## Calculated net spin moments per atom for crystals of four elements

The numbers in this table are calculated, not measured: net spin moments per atom for 7 crystals of four elements, from HSEsol runs in the unnamed plane-wave code. The structures used here were relaxed with LDA first. For the mean atomic mass, the formula is all we need, so it isn't a result of the calculations.

| crystal | structure | mean atomic mass (u) | net moment per atom (μB) |
|---|---|---|---|
| Sr3CdIrO6 | R-3c | 60 | 0.09 |
| SrGdCuO4 | I4mm | 53 | 1.00 |
| SrEuCuO4 | I4mm | 52 | 0.79 |
| BaLaFe2O6 | Fm-3m | 48 | 0.90 |
| RbVNiO6 | Imma | 32 | 0.22 |
| RbVFeO6 | Imma | 32 | 0.25 |
| RbVMnO6 | Imma | 32 | 0.11 |

There is no obvious pattern linking net spin moment per atom to mean atomic mass among these crystals. The net spin moment per atom runs from 0.09 μB for Sr3CdIrO6 up to 1.00 μB for SrGdCuO4. Mean net spin moment per atom: 0.19 μB for the 3 crystals that contain vanadium, 0.70 μB for all others.